For this table we calculated the outward shift of the neighbours and maximum shift of a host atom of 15 gallium vacancies, using PET-OMat-S+D3(BJ) as implemented in UPET 0.3.1.

```json
[
  {"crystal": "Ga7InSe8", "crystal structure": "Cm", "defect": "Ga vacancy (site 2 of 7), cell of 31 atoms", "mean outward shift of neighbours (Å)": -0.591, "max. shift of a host atom (Å)": 1.14},
  {"crystal": "Ga3InTe4", "crystal structure": "P3m1", "defect": "Ga vacancy (site 2 of 3), cell of 31 atoms", "mean outward shift of neighbours (Å)": -0.531, "max. shift of a host atom (Å)": 1.27},
  {"crystal": "Ga3InSe4", "crystal structure": "P3m1", "defect": "Ga vacancy (site 3 of 3), cell of 31 atoms", "mean outward shift of neighbours (Å)": -0.442, "max. shift of a host atom (Å)": 0.86},
  {"crystal": "Ga6TeSe5", "crystal structure": "Cm", "defect": "Ga vacancy (site 6 of 6), cell of 35 atoms", "mean outward shift of neighbours (Å)": -0.350, "max. shift of a host atom (Å)": 1.16},
  {"crystal": "GaAlAs2", "crystal structure": "C2", "defect": "Ga vacancy (site 2 of 2), cell of 35 atoms", "mean outward shift of neighbours (Å)": -0.311, "max. shift of a host atom (Å)": 0.32},
  {"crystal": "Al2GaAs3", "crystal structure": "P3m1", "defect": "Ga vacancy, +1% biaxial strain in the (0001) plane, cell of 53 atoms", "mean outward shift of neighbours (Å)": -0.290, "max. shift of a host atom (Å)": 0.34},
  {"crystal": "GaP", "crystal structure": "zinc blende", "defect": "Ga vacancy, cell of 31 atoms", "mean outward shift of neighbours (Å)": -0.240, "max. shift of a host atom (Å)": 0.24},
  {"crystal": "Ga4TeSe2S", "crystal structure": "P3m1", "defect": "Ga vacancy (site 3 of 4), cell of 31 atoms", "mean outward shift of neighbours (Å)": -0.227, "max. shift of a host atom (Å)": 1.57},
  {"crystal": "GaInP2", "crystal structure": "P3m1", "defect": "Ga vacancy, cell of 35 atoms", "mean outward shift of neighbours (Å)": -0.211, "max. shift of a host atom (Å)": 0.52},
  {"crystal": "AlGa2As3", "crystal structure": "P3m1", "defect": "Ga vacancy (site 1 of 2), cell of 23 atoms", "mean outward shift of neighbours (Å)": -0.191, "max. shift of a host atom (Å)": 0.31},
  {"crystal": "Ga4SeS3", "crystal structure": "P3m1", "defect": "Ga vacancy (site 3 of 4), cell of 31 atoms", "mean outward shift of neighbours (Å)": -0.065, "max. shift of a host atom (Å)": 0.63},
  {"crystal": "GaAlP2", "crystal structure": "R3m", "defect": "Ga vacancy, cell of 27 atoms", "mean outward shift of neighbours (Å)": -0.001, "max. shift of a host atom (Å)": 0.71},
  {"crystal": "MgAlGaO4", "crystal structure": "Imma", "defect": "Ga vacancy, cell of 27 atoms", "mean outward shift of neighbours (Å)": 0.155, "max. shift of a host atom (Å)": 0.18},
  {"crystal": "GaN", "crystal structure": "wurtzite", "defect": "Ga vacancy, cell of 35 atoms", "mean outward shift of neighbours (Å)": 0.161, "max. shift of a host atom (Å)": 0.17},
  {"crystal": "Ga3AlN4", "crystal structure": "Cm", "defect": "Ga vacancy (site 3 of 6), cell of 31 atoms", "mean outward shift of neighbours (Å)": 0.175, "max. shift of a host atom (Å)": 0.19}
]
```

Looking at outward shift of the neighbours and maximum shift of a host atom side by side, most crystals with a larger outward shift of the neighbours show a smaller maximum shift of a host atom. One exception is the Ga vacancy in GaAlP2. Its outward shift of the neighbours is larger than that of the Ga vacancy in GaP (−0.001 Å against −0.240 Å), yet its maximum shift of a host atom is larger (0.71 Å against 0.24 Å).